**Change in volume per atom and distance to the site's neighbours of point defects in crystals that contain tellurium**

Below are change in volume per atom and distance to the site's neighbours for 13 point defects in crystals that contain tellurium. All numbers come from SevenNet-0+D3(BJ) calculations run in SevenNet.

```
crystal	crystal structure	defect	change in volume (%)	mean distance to neighbours (Å)
Sb2Te2Se	R-3m	14.3% I	1.521	3.205
GaCuTe2	I-42d	12.5% Ge	0.423	2.684
BiTe	P-3m1	P-doped, cell of 36 atoms	-1.538	2.749
Ga4TeSe2S	P3m1	Sn-doped, cell of 32 atoms	0.328	2.760
CdAg2GeTe4	I-42m	Sb-doped, cell of 32 atoms	1.491	2.848
WTeSe	P6_3mc	P-doped, cell of 24 atoms	-1.203	2.428
In4Te2SeS	P3m1	P-doped, cell of 32 atoms	-0.581	2.549
ZnCdTe2	P-4m2	12.5% In, −2% biaxial strain in the (001) plane	1.187	2.838
Ga2TeSe	R3m	Sn-doped, cell of 28 atoms	1.163	2.698
MgTe	wurtzite	Si-doped, cell of 36 atoms	-0.475	2.591
Bi2Te2S	R-3m	Sb-doped, cell of 35 atoms	-0.388	2.984
Cd3HgTe2Se2	Pmm2	25% As, −1% biaxial strain in the (001) plane	-1.862	2.581
Sb4Te3Se3	P-1	I-doped, cell of 30 atoms	1.345	3.130
```

Of all entries, Sb2Te2Se with 14.3% I has the largest distance to the site's neighbours (3.205 Å) and P-doped WTeSe the smallest (2.428 Å). The change in volume per atom mostly follows the distance to the site's neighbours: the larger the one, the larger the other, with some exceptions.

Compare P-doped BiTe with Si-doped MgTe. The distance to the site's neighbours of P-doped BiTe is 2.749 Å, that of Si-doped MgTe 2.591 Å, and yet the change in volume per atom of P-doped BiTe (−1.538 %) is smaller than that of Si-doped MgTe (−0.475 %). For P-doped BiTe the distance to the site's neighbours is 2.749 Å and for Sn-doped Ga4TeSe2S it is 2.760 Å, nearly equal. The change in volume per atom, however, is −1.538 % for P-doped BiTe and 0.328 % for Sn-doped Ga4TeSe2S.